This table collects calculated density of states near the Fermi level, work function and maximum atomic spin moment for 14 films with (110) faces, obtained with PBEsol in VASP 6.6.1.

| crystal | crystal structure | film | DOS within 0.2 eV of the Fermi level (states/eV per atom) | work function (eV) | max. spin moment of an atom (μB) |
|---|---|---|---|---|---|
| Zn2NiO3(110) | – | 9 Å, Ni at the surface | 0.32 | 5.455 | 1.45 |
| CoCuPt2(110) | Pmmm | 8.6 Å | 1.04 | 5.285 | 1.98 |
| FeNi2Pt(110) | Pmmm | 8.4 Å | 1.10 | 5.249 | 2.98 |
| Co3Ni2Ru(110) | Pmmm | 8.1 Å | 1.47 | 5.179 | 1.73 |
| CoSi(110) | CsCl type | 9.7 Å | 0.65 | 4.913 | 0.50 |
| Co3Pd2(110) | I4/mmm | 3.7 Å | 1.28 | 4.904 | 1.99 |
| Co2Pd(110) | I4/mmm | 3.7 Å | 1.29 | 4.887 | 1.93 |
| Fe3Co5Ag2(110) | – | 10 Å, Ag at the surface | 0.81 | 4.857 | 2.66 |
| VAlCo2(110) | Heusler | 4.0 Å | 1.25 | 4.725 | 0.00 |
| NiRh2(110) | – | 8 Å, Ni at the surface | 1.71 | 4.705 | 0.69 |
| FeCoNi(110) | I4mm | 6.9 Å | 1.15 | 4.688 | 2.88 |
| Ni(110) | fcc | 14.7 Å | 1.75 | 4.662 | 0.75 |
| Ga6Co4Cu5(110) | – | 10 Å, Co at the surface | 0.92 | 4.615 | 1.59 |
| MnTe(110) | rock salt | 5.9 Å | 0.79 | 4.107 | 4.05 |

Within this table, the maximum atomic spin moment cannot be read from the density of states near the Fermi level. Among these crystals, the maximum atomic spin moment is largest for MnTe(110) (4.05 μB) and smallest for VAlCo2(110) (0.00 μB). Averaged over the 3 crystals that contain iron, the maximum atomic spin moment is 2.84 μB. The remaining crystals average 1.51 μB.